The table below lists the effective electron mass and minimum direct gap of 10 crystals that contain titanium, as calculated with r2SCAN in VASP 6.6.1. The calculations use structures that had previously been relaxed with PBEsol. Unlike the other columns, the mean atomic mass is not calculated but taken from the formula.

| crystal | structure | electron mass (mₑ) | minimum direct gap (eV) | mean atomic mass (u) |
|---|---|---|---|---|
| Hf2TiSiO8 | I-4m2 | 1.7 | 4.276 | 46.7 |
| Ti2SnO6 | C222 | 1.4 | 4.072 | 34.5 |
| TiO2 | P3_221 | 1.2 | 3.979 | 26.6 |
| TiSnPb2S6 | Amm2 | 1.1 | 1.639 | 77.3 |
| Zr2HfTiO8 | C222 | 0.9 | 3.482 | 44.7 |
| KTi2BiO6 | P4/mmm | 0.7 | 2.668 | 44.0 |
| Ti2GaCuS6 | R3 | 0.7 | 0.523 | 42.1 |
| Ba3HfTi2O9 | Cmm2 | 0.7 | 2.924 | 55.3 |
| SrTi2PbO6 | Fm-3m | 0.6 | 2.374 | 48.7 |
| Ba2TiPbO6 | P4mm | 0.4 | 1.928 | 62.6 |

The minimum direct gap is largest for Hf2TiSiO8, at 4.276 eV, and smallest for Ti2GaCuS6, at 0.523 eV. As the effective electron mass increases, the minimum direct gap mostly increases too. Compare TiSnPb2S6 with KTi2BiO6. The effective electron mass is larger for TiSnPb2S6 (1.1 mₑ, against 0.7 mₑ), while the minimum direct gap of TiSnPb2S6 is smaller (1.639 eV, against 2.668 eV). The tendency is also not followed by Ti2GaCuS6 and SrTi2PbO6. In this pair it is Ti2GaCuS6 that has the larger effective electron mass, at 0.7 mₑ compared with 0.6 mₑ for SrTi2PbO6. Its minimum direct gap, however, is smaller, amounting to 0.523 eV as against 2.374 eV. For the 3 crystals that contain lead, the minimum direct gap averages 1.980 eV, against 3.132 eV for the other crystals.